# Calculated electron affinity, surface energy, ionisation energy and band gap of films that contain arsenic

For 7 films that contain arsenic, the electron affinity, surface energy, ionisation energy and band gap given here were calculated with PBE, using GPAW 26.7.0.

| crystal | crystal structure | film | electron affinity (eV) | surface energy (J/m²) | ionisation energy (eV) | band gap (eV) |
|---|---|---|---|---|---|---|
| Al2GaAs2P(010) | Cm | 6.0 Å | 4.9 | 0.80 | 5.262 | 0.4 |
| SrIn2As2(11-20) | P6_3/mmc | 4.3 Å | 3.1 | 0.49 | 3.726 | 0.6 |
| Ga4InAs5(100) | Imm2 | 8.3 Å | 3.9 | 0.53 | 4.968 | 1.1 |
| AlGaIn2As4(010) | Cm | 4.2 Å | 3.6 | 0.42 | 5.261 | 1.7 |
| Al3Ga2SbAs4(11-20) | R3m | 4.1 Å | 3.7 | 0.46 | 5.375 | 1.7 |
| Al2GaAs3(100) | I-4m2 | 4.1 Å | 3.7 | 0.53 | 5.506 | 1.8 |
| Ga3AlAs4(11-20) | P3m1 | 4.1 Å | 3.7 | 0.44 | 5.570 | 1.9 |

In general, a higher ionisation energy goes together with a larger band gap in this set, although the relation is not strict. Al2GaAs2P(010) and Ga4InAs5(100) illustrate that the relation is not strict: Al2GaAs2P(010) has the higher ionisation energy of the two (5.262 eV against 4.968 eV), yet the smaller band gap (0.4 eV against 1.1 eV).

For Al2GaAs2P(010) and AlGaIn2As4(010) the ionisation energy is nearly identical (5.262 eV and 5.261 eV), while the band gap differs noticeably (0.4 eV and 1.7 eV). The ionisation energy ranges from 3.726 eV for SrIn2As2(11-20) to 5.570 eV for Ga3AlAs4(11-20).